### Calculated mean nearest-neighbour distance and minimum direct gap of crystals of three elements

What follows is a set of 10 crystals of three elements, with the mean nearest-neighbour distance and minimum direct gap of each worked out by calculation with vdW-DF-cx in SIESTA.

| crystal | structure | mean nearest-neighbour distance (Å) | minimum direct gap (eV) |
|---|---|---|---|
| AgAuF4 | I4/mcm | 2.0723 | 0.69 |
| MgZn3O4 | Amm2 | 1.9803 | 1.29 |
| GeSiC2 | P-6m2 | 1.8437 | 1.38 |
| Zn2SeS | P-4m2 | 2.3666 | 1.74 |
| LuYO3 | I4/mcm | 2.1807 | 1.95 |
| SiGeO4 | Cmmm | 1.8219 | 2.46 |
| LaCuO2 | R-3m | 1.9712 | 2.56 |
| Mg6Se5S | P3m1 | 2.5672 | 2.74 |
| LaGaO3 | Imma | 2.0672 | 3.47 |
| NaLi4F5 | I4/mmm | 2.0182 | 7.71 |

No crystal in the table has a mean nearest-neighbour distance above that of Mg6Se5S, which comes to 2.5672 Å, and none falls below that of SiGeO4, at 1.8219 Å. There is no obvious pattern linking the mean nearest-neighbour distance to the minimum direct gap in this set.